This table holds elastic constant C44, elastic constant C33 and bulk modulus for 10 crystals that contain selenium, all calculated in UPET at the PET-OMat-S level.

| crystal | C44 (GPa) | C33 (GPa) | bulk modulus (GPa) |
|---|---|---|---|
| Sn5TeSe2S2 (R-3m) | 38.8 | 62.5 | 48.3 |
| Zn2TeSe (P-4m2) | 31.2 | 66.2 | 47.5 |
| Cd5HgTeSe5 (P3m1) | 12.6 | 71.3 | 41.3 |
| Li4SeS (R-3m) | 27.2 | 74.9 | 37.9 |
| ScGaCu2Se4 (I-4) | 21.3 | 78.4 | 59.5 |
| ZnHgTeSe (R3m) | 15.6 | 78.6 | 40.8 |
| CaMgTeSe (R3m) | 28.2 | 80.6 | 46.6 |
| MgZn5Te3Se3 (P3m1) | 16.0 | 88.4 | 45.0 |
| Ni6SbSe2 (I4mm) | 43.0 | 174.6 | 117.6 |
| ZrSe (NiAs type) | 118.3 | 251.8 | 122.3 |

Bulk modulus is highest for ZrSe, at 122.3 GPa, and lowest for Li4SeS, at 37.9 GPa. In most pairs of crystals, the one with the higher bulk modulus also has the higher elastic constant C44. An exception: Cd5HgTeSe5 has a higher bulk modulus than Li4SeS (41.3 GPa, 37.9 GPa), while its elastic constant C44 of 12.6 GPa is lower than the 27.2 GPa of Li4SeS.